On the density of states near the Fermi level and mean nearest-neighbour distance of films that contain aluminium

We calculated the density of states near the Fermi level and mean nearest-neighbour distance of 11 films that contain aluminium with r2SCAN in VASP. The table reports the results.

| crystal | crystal structure | film | DOS within 0.2 eV of the Fermi level (states/eV per atom) | mean nearest-neighbour distance (Å) |
|---|---|---|---|---|
| TiNbAl6(010) | C2/m | 9.5 Å | 0.54 | 2.6879 |
| MgAl2AgAu2(10-10) | P-3m1 | 15.5 Å | 0.32 | 2.6482 |
| NbAl3(100) | I4/mmm | 3.8 Å | 0.86 | 2.6439 |
| AlPt(110) | CsCl type | 4.3 Å | 0.55 | 2.5961 |
| Al3Ir(11-20) | R-3m | 8.6 Å | 0.43 | 2.5672 |
| AlCuAg(100) | I4mm | 7.8 Å | 0.30 | 2.5463 |
| Al3NiCuPt(110) | P4mm | 8.4 Å | 0.32 | 2.5025 |
| Al2CuIr(110) | Cmme | 4.3 Å | 0.55 | 2.4899 |
| AlGaNi2(110) | Heusler | 4.1 Å | 0.71 | 2.4657 |
| Al4CuRu(11-20) | R-3m | 8.1 Å | 0.43 | 2.4524 |
| Al3Fe2(001) | I4/mmm | 7.1 Å | 0.51 | 2.4045 |

At 0.86 states/eV per atom, the density of states near the Fermi level of NbAl3(100) is the highest in the table. At the other end stands AlCuAg(100), with 0.30 states/eV per atom. In these data, the mean nearest-neighbour distance and the density of states near the Fermi level appear unrelated.